Computed band gap, volume per atom and effective electron mass across crystals that contain cadmium

This table collects 12 crystals that contain cadmium. Their band gap, volume per atom and effective electron mass were calculated with Quantum ESPRESSO at the PBE level.

```
crystal            band gap (eV)  volume per atom (Å³)  electron mass (mₑ)
NbVZnCdO7 (P1)             2.848                 14.58               1.819
Ca2MgCdF8 (Pmm2)           4.817                 12.98               0.628
BaCdF4 (P4/mmm)            3.776                 16.97               0.514
MgHf2CdO6 (R3)             3.490                 12.59               0.446
TiCd2GeO6 (R3)             2.221                 12.06               0.348
Mg4CdO5 (Cm)               1.879                 13.06               0.316
Mg3Zn2CdS6 (P3m1)          1.899                 22.55               0.199
ZnCdSn2O6 (Cm)             0.887                 13.60               0.180
Be3Cd3Se5S (P3m1)          0.924                 22.66               0.150
Zn3Cd3Se5S (P3m1)          0.625                 26.00               0.078
Zn4CdO5 (Cm)               0.340                 13.12               0.076
BeCd2HgTe4 (Pm)            0.555                 32.60               0.064
```

On the whole, effective electron mass and band gap rise together here: a larger effective electron mass usually comes with a larger band gap. An example that goes the other way: the effective electron mass of NbVZnCdO7 (1.819 mₑ) is larger than that of BaCdF4 (0.514 mₑ), and still NbVZnCdO7 has a smaller band gap, 2.848 eV compared with 3.776 eV.

With PBE, calculated band gaps usually come out smaller than those from measurements.